### The lattice parameter a, density and formation energy of crystals of the NiAs type

Calculations with PET-OMat-S in UPET yield the lattice parameter a, density and formation energy for 8 crystals of the NiAs type. These values make up the table.

```
crystal  a (Å)  density (g/cm³)  formation energy (eV/atom)
NbCu      4.06             7.78                      0.5831
WP        3.22            12.20                     -0.3154
ZnS       3.63             4.80                     -0.4767
CoSb      3.88             8.85                     -0.1426
CoAs      3.57             8.00                     -0.2562
CrP       3.07             5.61                     -0.5102
ZnSe      3.83             6.13                     -0.3882
ZnTe      4.09             6.62                     -0.1566
```

Crystals with a larger lattice parameter a tend to have a higher formation energy as well. The tendency does not hold for ZnS and WP. Although the lattice parameter a is larger for ZnS, at 3.63 Å compared with 3.22 Å, its formation energy of -0.4767 eV/atom is lower than the -0.3154 eV/atom of WP.